The longitudinal speed of sound and bulk modulus of 15 crystals that contain magnesium are listed in the table below. All values were calculated at the PBEsol level with VASP 6.6.1.

```
crystal         structure  longitudinal speed of sound (km/s)  bulk modulus (GPa)
Mg3Be2Se4S          I-4m2                                5.14                  61
Mg3Sb2               C2/m                                4.17                  45
Mg2Sc6O             Fm-3m                                6.38                  66
MgPbS2             P4/mmm                                4.56                  65
BaSrMg4Sb4           C2/m                                4.14                  40
MgHgTeSe              R3m                                3.20                  42
MgCd4Se5            I-4m2                                3.71                  51
Mg6SiGe2             Immm                                6.46                  55
Mg3ZnCd2Se3S3        P31m                                4.49                  56
MgCdTe2               R3m                                3.41                  39
MgZnCdO3               Cm                                5.57                 122
Mg3As2               C2/m                                5.09                  57
MgGeO2               R-3m                                6.84                 138
MgHg4S5             I-4m2                                3.50                  59
Mg3Al          Cu3Au type                                6.29                  47
```

A higher bulk modulus is generally accompanied by a higher longitudinal speed of sound, although the trend is not strict. A deviation is observed for MgPbS2 compared with Mg6SiGe2. Its bulk modulus is higher (65 GPa against 55 GPa), but its longitudinal speed of sound (4.56 km/s) is lower than that of Mg6SiGe2 (6.46 km/s). An additional counterexample is provided by MgHg4S5 relative to Mg3Al. The higher bulk modulus is found for MgHg4S5 (59 GPa, as opposed to 47 GPa), while the longitudinal speed of sound of MgHg4S5, at 3.50 km/s, is lower than that of Mg3Al at 6.29 km/s. The lowest bulk modulus is obtained for MgCdTe2, with 39 GPa, and the highest for MgGeO2, with 138 GPa. Nearly the same bulk modulus is calculated for Mg2Sc6O (66 GPa) and MgPbS2 (65 GPa), while the values of the longitudinal speed of sound, 6.38 km/s and 4.56 km/s, are clearly different.